**Films with (100) faces compared by minimum direct gap, electron affinity and ionisation energy**

This memo covers 11 films with (100) faces. Their minimum direct gap, electron affinity and ionisation energy come from HSE06@PBE calculations run in GPAW 26.7.0 and are given in the table that follows. Structural relaxation was done separately, with r2SCAN, ahead of the calculations reported here.

```
crystal         crystal structure             film  minimum direct gap (eV)  electron affinity (eV)  ionisation energy (eV)
Cs2PdI6(100)               I4/mmm           13.8 Å                      1.5                     5.1                     6.6
SiGeO4(100)                  P2_1           13.0 Å                      3.4                     4.9                     8.2
ZnO(100)                 P4_2/mnm            8.3 Å                      2.9                     4.2                     7.1
Cd3Se2S(100)                I-4m2            8.6 Å                      2.2                     4.1                     6.3
BaTeS2(100)               P-42_1m           10.8 Å                      2.0                     3.8                     5.6
Ga2InAs2P(100)               Imm2            8.1 Å                      1.9                     3.7                     5.5
SiO2(100)                  rutile            8.4 Å                      6.7                     3.3                    10.0
InCl(100)                    Cmcm            6.4 Å                      2.6                     3.2                     5.7
Si2Ge3Sn(100)               I-4m2  4.1 Å, H-capped                      2.1                     2.9                     5.0
NaNO2(100)                   Imm2            8.9 Å                      4.4                     2.5                     6.7
NaBF4(100)                   Cmcm            3.4 Å                      9.8                     1.3                    11.0
```

The table shows a positive tendency between ionisation energy and minimum direct gap. A higher ionisation energy mostly comes with a larger minimum direct gap. Cs2PdI6(100) and Si2Ge3Sn(100) go against this tendency. The ionisation energy of Cs2PdI6(100) (6.6 eV) is higher than that of Si2Ge3Sn(100) (5.0 eV), yet its minimum direct gap (1.5 eV) is smaller than the minimum direct gap of Si2Ge3Sn(100) (2.1 eV). The minimum direct gap spans a range from 1.5 eV for Cs2PdI6(100) up to 9.8 eV for NaBF4(100).